**Table of tin-doped crystals that contain nitrogen: substitution energy and change in volume per atom**

Below, the substitution energy and change in volume per atom of 9 tin-doped crystals that contain nitrogen are shown. These values were obtained from r2SCAN+rVV10 calculations in the unnamed code.

\begin{tabular}{lrrrr}
\hline
crystal & crystal structure & defect & substitution energy (eV) & change in volume (\%) \\
\hline
Ti2GaN & P6\_3/mmc & Sn-doped, cell of 32 atoms & 0.402 & 1.230 \\
ScAl2In3N6 & P31m & Sn-doped, cell of 36 atoms & 1.111 & 0.481 \\
Ga6P5N & Cm & Sn-doped, cell of 36 atoms & 1.157 & 1.502 \\
YScInN3 & Imm2 & Sn-doped, cell of 54 atoms & 1.185 & -0.160 \\
ZnSiN2 & Pna2\_1 & Sn-doped, cell of 32 atoms & 4.183 & 3.527 \\
Al2Ga4PN5 & P3m1 & Sn-doped, cell of 48 atoms & 4.710 & 2.248 \\
SiN2 & Pa-3 & Sn-doped, cell of 48 atoms & 4.782 & 2.924 \\
MoN & P6\_3mc & Sn-doped, cell of 32 atoms & 4.941 & 1.730 \\
ScAlN2 & P-3m1 & Sn-doped, cell of 48 atoms & 5.515 & 0.173 \\
\hline
\end{tabular}

At the top of the range in substitution energy stands Sn-doped ScAlN2, with 5.515 eV. At the bottom stands Sn-doped Ti2GaN, with 0.402 eV. No clear tendency links the change in volume per atom to the substitution energy in these data.